**Crystals of three elements: shear modulus and longitudinal speed of sound**

Using LDA in Quantum ESPRESSO 7.5, we obtained the shear modulus and longitudinal speed of sound of 16 crystals of three elements. The table shows them.

<table>
<tr><th>crystal</th><th>structure</th><th>shear modulus (GPa)</th><th>longitudinal speed of sound (km/s)</th></tr>
<tr><td>Zr2CN</td><td>P4/mmm</td><td>189</td><td>8.49</td></tr>
<tr><td>TiNiSi</td><td>half-Heusler</td><td>105</td><td>7.68</td></tr>
<tr><td>Al3AsP2</td><td>I-4m2</td><td>45</td><td>7.08</td></tr>
<tr><td>GaInO3</td><td>P6_3/mmc</td><td>81</td><td>6.72</td></tr>
<tr><td>ScNiAs</td><td>half-Heusler</td><td>80</td><td>6.21</td></tr>
<tr><td>LiSrH3</td><td>cubic perovskite</td><td>55</td><td>6.21</td></tr>
<tr><td>PtWMo2</td><td>P4/mmm</td><td>135</td><td>5.58</td></tr>
<tr><td>ZrPdGe</td><td>half-Heusler</td><td>62</td><td>5.40</td></tr>
<tr><td>Sc4Cu3Ag</td><td>Im-3m</td><td>41</td><td>5.21</td></tr>
<tr><td>Al4Sb3As</td><td>P-43m</td><td>33</td><td>4.95</td></tr>
<tr><td>Sr4TeS3</td><td>Pm-3m</td><td>32</td><td>4.73</td></tr>
<tr><td>Ta2PtW</td><td>P4/mmm</td><td>88</td><td>4.55</td></tr>
<tr><td>YPb3S4</td><td>Pm-3m</td><td>23</td><td>3.73</td></tr>
<tr><td>SrSn3Te4</td><td>Pm-3m</td><td>25</td><td>3.62</td></tr>
<tr><td>Ba2TeSe</td><td>P4/mmm</td><td>21</td><td>3.57</td></tr>
<tr><td>Cd2TeSe</td><td>P3m1</td><td>14</td><td>3.43</td></tr>
</table>

A trend links the two properties. When the shear modulus is higher, the longitudinal speed of sound is usually higher as well. Compare Ta2PtW with Al3AsP2. The shear modulus of Ta2PtW is higher, at 88 GPa against 45 GPa. But its longitudinal speed of sound is lower, at 4.55 km/s against 7.08 km/s. Another exception involves PtWMo2 and GaInO3. PtWMo2 has the higher shear modulus, with 135 GPa compared with 81 GPa for GaInO3. Even so, its longitudinal speed of sound of 5.58 km/s is lower than the 6.72 km/s of GaInO3.